Data on bulk modulus and volume per atom for crystals of space group Pm-3m

The table below holds the bulk modulus and volume per atom of 8 crystals of space group Pm-3m, obtained from PBE calculations performed in GPAW 26.7.0. The column of mean atomic mass is derived from the formula alone.

| crystal | bulk modulus (GPa) | mean atomic mass (u) | volume per atom (Å³) |
|---|---|---|---|
| Si3GeC4 | 216.9 | 26 | 8.965 |
| Y4PN3 | 125.8 | 54 | 16.866 |
| GaAl3As4 | 80.2 | 56 | 18.942 |
| Ca3AsN | 60.6 | 42 | 21.722 |
| Mg8Si3Sn | 50.8 | 33 | 22.557 |
| Sn | 47.2 | 119 | 29.306 |
| BaSr3S4 | 46.8 | 66 | 29.388 |
| CsK3Cl4 | 15.4 | 49 | 35.812 |

The bulk modulus spans from 15.4 GPa for CsK3Cl4 to 216.9 GPa for Si3GeC4. Each step up in bulk modulus is a step down in volume per atom, so the two orders are exact reverses.